### Crystals with the rock-salt structure that contain oxygen: density and lattice parameter a

For 10 crystals with the rock-salt structure that contain oxygen I ran rSCAN calculations in VASP. The table shows the resulting density and lattice parameter a. The mean atomic mass column comes straight from the chemical formula, not from the calculations.

```
crystal,density (g/cm³),mean atomic mass (u),a (Å)
CaO,3.4,28.04,4.80
BaO,6.0,76.66,5.54
CuO,7.2,39.77,4.19
SnO,7.0,67.35,5.05
CoO,6.7,37.47,4.20
TiO,5.5,31.93,4.26
MgO,3.6,20.15,4.19
CdO,8.1,64.20,4.72
LaO,7.6,77.45,5.14
NdO,8.5,80.12,5.01
```

I see a tendency for a higher mean atomic mass to come with a larger lattice parameter a, with a few entries that don't follow it. I'd point to CuO and CaO as one exception. The mean atomic mass is 39.77 u for CuO and 28.04 u for CaO, while the lattice parameter a is 4.19 Å for CuO and 4.80 Å for CaO, so the lattice parameter a of CuO is smaller despite its higher mean atomic mass. A further case is NdO against BaO. Although NdO has the higher mean atomic mass (80.12 u vs. 76.66 u), the lattice parameter a of NdO is smaller than that of BaO, 5.01 Å vs. 5.54 Å.